### A look at surface energy and mean nearest-neighbour distance across films with (001) faces that contain tin

We calculated surface energy and mean nearest-neighbour distance for 17 films with (001) faces that contain tin with MACE-MPA-0, using MACE, and put the results in the table below.

```
crystal         crystal structure    film  surface energy (J/m²)  mean nearest-neighbour distance (Å)
CdSnO3(001)                  Pnma   8.2 Å                  1.082                                2.114
SnO2(001)                    Pbcn  10.5 Å                  1.385                                2.042
Ni3Sn4(001)                  C2/m   5.0 Å                  0.798                                2.573
SnBi(001)                    Cmce   6.5 Å                  0.222                                3.069
GeSnO4(001)                  P2/c   7.6 Å                  1.367                                1.908
Ag3Sn(001)                   Pmmn  15.8 Å                  0.548                                2.964
ZnSnO3(001)                  C2/m  23.0 Å                  0.843                                1.998
Ti3Sn(001)                   Cmcm   4.7 Å                  1.468                                2.804
SnSe(001)               rock salt   6.0 Å                  0.071                                2.724
K2SnTe3(001)                 Cmce  13.3 Å                  0.127                                3.046
Ni3Cu2Sn2(001)               C2/m   9.7 Å                  1.016                                2.446
Ni2AuSn(001)                 Cmcm   4.3 Å                  0.953                                2.599
GeSn3(001)                   C2/c   6.0 Å                  0.376                                2.882
Sn(001)                      Cmce   6.5 Å                  0.283                                3.087
AuSn4(001)                   Ccce  13.3 Å                  0.385                                2.837
ZnSn2O5(001)                 Cmcm   5.2 Å                  1.608                                1.993
BaSn(001)                    Cmcm   4.7 Å                  0.422                                3.223
```

The range of mean nearest-neighbour distance runs from 1.908 Å for GeSnO4(001) up to 3.223 Å for BaSn(001). Mean nearest-neighbour distance and surface energy mostly pull in opposite directions in this table. One exception is Ti3Sn(001) against ZnSnO3(001): Ti3Sn(001) has the larger mean nearest-neighbour distance (2.804 Å versus 1.998 Å), but its surface energy is higher, 1.468 J/m² versus 0.843 J/m². Ti3Sn(001) and AuSn4(001) show that matching mean nearest-neighbour distance doesn't mean matching surface energy: 2.804 Å and 2.837 Å for mean nearest-neighbour distance, but 1.468 J/m² and 0.385 J/m² for surface energy.